# A comparison of basal-plane product of resistivity and mean free path and density among crystals that contain tantalum

The following table summarises calculated basal-plane product of resistivity and mean free path and density for 9 crystals that contain tantalum, obtained with PBEsol in VASP 6.6.1.

| crystal | basal-plane product of resistivity and mean free path (×10⁻¹⁶ Ω m²) | density (g/cm³) |
|---|---|---|
| Ti2TaMo3 (P4/mmm) | 4.56 | 10.0 |
| HfTaVC3 (P3m1) | 15.74 | 11.6 |
| TiTaV2Ge2 (P4mm) | 13.62 | 8.9 |
| TaSb2 (I4/mcm) | 16.21 | 10.9 |
| Ta2B (I4/mcm) | 16.11 | 15.4 |
| ZrTaVN3 (P-6) | 25.07 | 9.3 |
| TaWMoN3 (R3) | 7.70 | 13.6 |
| Ta2AlRu (I4/mmm) | 6.89 | 12.9 |
| Ti2TaRu3 (P4/mmm) | 12.86 | 11.0 |

Of the crystals listed, ZrTaVN3 has the largest basal-plane product of resistivity and mean free path (25.07 ×10⁻¹⁶ Ω m²), while the smallest basal-plane product of resistivity and mean free path belongs to Ti2TaMo3 (4.56 ×10⁻¹⁶ Ω m²). The basal-plane product of resistivity and mean free path and the density do not appear to be related in any consistent way for these crystals. Comparing TaSb2 with Ta2B is instructive here: their basal-plane product of resistivity and mean free path differs only slightly, 16.21 ×10⁻¹⁶ Ω m² against 16.11 ×10⁻¹⁶ Ω m², while their density is clearly different, 10.9 g/cm³ against 15.4 g/cm³. Averaged over the 3 crystals that contain vanadium, the basal-plane product of resistivity and mean free path is 18.14 ×10⁻¹⁶ Ω m², compared with 10.72 ×10⁻¹⁶ Ω m² for the others.